## Calculated surface energy and mean nearest-neighbour distance of films that contain sulfur

The table lists the surface energy and mean nearest-neighbour distance of 9 films that contain sulfur, calculated with Stillinger-Weber in LAMMPS 22 Jul 2025.

```
crystal,crystal structure,film,surface energy (J/m²),mean nearest-neighbour distance (Å)
CdHgSeS(11-20),R3m,8.5 Å,0.72,2.5502
Cd2SeS(11-20),P3m1,10.5 Å,0.84,2.5486
Cd5Se2S3(11-20),R3m,8.4 Å,0.85,2.5437
HgS(110),zinc blende,6.2 Å,0.66,2.5366
CdS(110),zinc blende,6.2 Å,0.92,2.5266
ZnCdSeS(11-20),R3m,6.0 Å,0.87,2.4319
Zn3Se2S(100),Cmc2_1,5.9 Å,0.98,2.3930
Zn2SeS(010),Pmc2_1,13.4 Å,0.86,2.3851
ZnS(10-10),wurtzite,13.1 Å,1.03,2.3394
```

A larger mean nearest-neighbour distance is, for most entries, accompanied by a lower surface energy. This does not apply to every pair. Cd2SeS(11-20) has a larger mean nearest-neighbour distance than HgS(110) (2.5486 Å and 2.5366 Å) and nevertheless a higher surface energy (0.84 J/m² and 0.66 J/m²).

For Cd5Se2S3(11-20) and HgS(110), the mean nearest-neighbour distance is almost the same (2.5437 Å versus 2.5366 Å), whereas the surface energy differs clearly (0.85 J/m² versus 0.66 J/m²). The mean nearest-neighbour distance ranges from 2.3394 Å for ZnS(10-10) to 2.5502 Å for CdHgSeS(11-20).